# Crystals of space group I4_1md: volume per atom and lattice parameter c

The table lists the volume per atom and lattice parameter c of 8 crystals of space group I4_1md, all calculated with optB88-vdW in CP2K.

```
crystal	volume per atom (Å³)	c (Å)
WMoC	12.45	8.03
TiMoN	12.16	8.07
TiMoC	12.97	8.57
ZrMoC	14.83	8.90
TaP	15.98	11.46
NbP	16.20	11.51
TaAs	17.80	11.81
NbAs	18.01	11.82
```

The volume per atom is largest for NbAs at 18.01 Å³ and smallest for TiMoN at 12.16 Å³. The volume per atom and the lattice parameter c tend to move together. Where the volume per atom is larger, the lattice parameter c is mostly larger too. Compare WMoC and TiMoN: the volume per atom is 12.45 Å³ for WMoC and 12.16 Å³ for TiMoN, while the lattice parameter c is 8.03 Å and 8.07 Å. Against the tendency, the lattice parameter c of WMoC is smaller. Crystals that contain molybdenum (4 in the table) reach a mean volume per atom of 13.10 Å³, compared with 17.00 Å³ for the rest.